### Calculated volume per atom, formation energy and density of states near the Fermi level of crystals that contain tantalum

For each of 13 crystals that contain tantalum the table gives volume per atom, formation energy and density of states near the Fermi level from PBE+D3(BJ) calculations run in GPAW.

```
crystal	volume per atom (Å³)	formation energy (eV/atom)	DOS within 0.2 eV of the Fermi level (states/eV per atom)
TaIrS4 (P2/m)	18.191	-0.78	0.25
ZrHfTaS6 (Cm)	20.441	-1.50	0.31
TaPtSe2S2 (P-3m1)	19.628	-0.62	0.34
TaMoS4 (Cm)	17.769	-1.10	0.45
TiTaS4 (P-6m2)	18.563	-1.23	0.50
Ta2AsPS6 (Cm)	19.791	-0.55	0.51
TaSbAs2Cl2 (P-6m2)	20.807	-0.21	0.51
TaPtSe2S2 (C2/m)	20.108	-0.58	0.58
TaPtTe4 (P2/m)	25.824	-0.21	0.60
TaSbP2Cl2 (P-6m2)	22.958	-0.31	0.61
TaWTe2S2 (P-6m2)	21.081	-0.63	0.61
TaFeS4 (P-6m2)	17.329	-0.78	0.63
TaBiSe4 (P-6m2)	24.076	-0.33	0.74
```

In this table, a higher formation energy usually comes with a larger volume per atom. The tendency fails for TaIrS4 compared with ZrHfTaS6. Its formation energy is higher (-0.78 eV/atom against -1.50 eV/atom), but its volume per atom is smaller (18.191 Å³ against 20.441 Å³). Mean formation energy: -0.86 eV/atom for the 9 crystals that contain sulfur, -0.27 eV/atom for the remaining ones.